Crystals of space group P-6m2: shear modulus, elastic constant C13 and elastic constant C44

This table gives calculated values of the shear modulus, elastic constant C13 and elastic constant C44 for 9 crystals of space group P-6m2. The calculations were carried out with LDA in CP2K.

| crystal | shear modulus (GPa) | C13 (GPa) | C44 (GPa) |
|---|---|---|---|
| Fe3Ge2 | 81.6 | 83.55 | 71.2 |
| CdSiSe2 | 14.0 | 31.03 | 17.8 |
| CdSiS2 | 14.9 | 30.91 | 22.1 |
| In3Br2Cl | 3.8 | 27.75 | 13.9 |
| InSe | 15.4 | 15.32 | 10.2 |
| CrMoSe4 | 35.9 | 13.77 | 17.3 |
| AlBSbN | 36.0 | 8.13 | 6.4 |
| GaBP2 | 29.4 | 5.22 | 7.8 |
| BP | 48.4 | 0.53 | 6.6 |

The elastic constant C13 ranges from 0.53 GPa for BP to 83.55 GPa for Fe3Ge2. As a rule, though not without exceptions, the crystals whose elastic constant C44 is higher are also those whose elastic constant C13 is higher. A case that does not fit is that of CdSiS2 and CdSiSe2. The elastic constant C44 is 22.1 GPa for CdSiS2 and 17.8 GPa for CdSiSe2, and the elastic constant C13 is 30.91 GPa and 31.03 GPa, so the crystal with the higher elastic constant C44 here has the lower elastic constant C13. Of the crystals listed, 3 contain boron. Their mean elastic constant C13 is 4.63 GPa, while the mean for all others is 33.72 GPa.